### Calculated band gap, density and mean nearest-neighbour distance for crystals that contain oxygen

The table below lists 12 crystals that contain oxygen with their band gap, density and mean nearest-neighbour distance. All of these values come from PBE+D3(BJ) calculations run in Quantum ESPRESSO.

| crystal | structure | band gap (eV) | density (g/cm³) | mean nearest-neighbour distance (Å) |
|---|---|---|---|---|
| NaHO | P2_1/m | 3.4 | 2.2 | 1.430 |
| Al2CO | Ima2 | 0.0 | 3.0 | 1.907 |
| BaSrH3NO6 | P-6 | 2.9 | 3.8 | 1.364 |
| Si3GeO8 | Cmmm | 3.8 | 4.7 | 1.785 |
| MgIn2SiO6 | P-6m2 | 0.5 | 5.5 | 1.911 |
| Sb2O3 | P2_1/c | 2.5 | 5.6 | 2.008 |
| As2Se2O | P4/nmm | 0.0 | 5.8 | 2.354 |
| GeO2 | rutile | 1.4 | 6.0 | 1.895 |
| CdO | zinc blende | 0.0 | 6.4 | 2.212 |
| TlSbO2 | P4mm | 1.1 | 8.0 | 2.218 |
| GaHgO2 | P4mm | 0.0 | 8.5 | 2.067 |
| HgBiO2 | R-3m | 0.0 | 9.4 | 2.298 |

In general, a larger band gap comes with a smaller mean nearest-neighbour distance in this table, with some exceptions. TlSbO2 and Al2CO go against the trend. TlSbO2 has the larger band gap of the two (1.1 eV versus 0.0 eV), but its mean nearest-neighbour distance of 2.218 Å is larger than the 1.907 Å we get for Al2CO.